### Calculated values of minimum optical phonon frequency and volume per atom for crystals that contain lead

The table below lists the minimum optical phonon frequency and volume per atom of 7 crystals that contain lead. I calculated all values with SevenNet-0 in SevenNet.

| crystal | structure | min. optical phonon at Γ (cm⁻¹) | volume per atom (Å³) |
|---|---|---|---|
| TiSiPb2O6 | P4/mmm | −288.1 | 11.6 |
| LaTaPb2O6 | Fm-3m | −209.7 | 16.5 |
| CaTiSnPbO6 | I-4 | −101.8 | 12.7 |
| Sr2MgPb2O7 | P-42_1m | −73.3 | 18.0 |
| CoHgPb4 | I422 | −39.0 | 25.9 |
| SnPb6Se7 | R-3 | 18.1 | 29.8 |
| ThPb3 | Cu3Au type | 44.3 | 29.9 |

A higher minimum optical phonon frequency usually goes with a larger volume per atom here. Compare CaTiSnPbO6 with LaTaPb2O6. Although CaTiSnPbO6 has the higher minimum optical phonon frequency, −101.8 cm⁻¹ against −209.7 cm⁻¹, its volume per atom of 12.7 Å³ is smaller than that of LaTaPb2O6, 16.5 Å³. Of all the crystals here, ThPb3 has the largest volume per atom (29.9 Å³), while TiSiPb2O6 has the smallest (11.6 Å³). In the table below I list a negative frequency wherever the calculation gave an imaginary one. An imaginary frequency means that the structure is not stable in this form. Not all of these crystals are known to be makeable, and calculations of this kind cannot settle that. Some exist only on paper.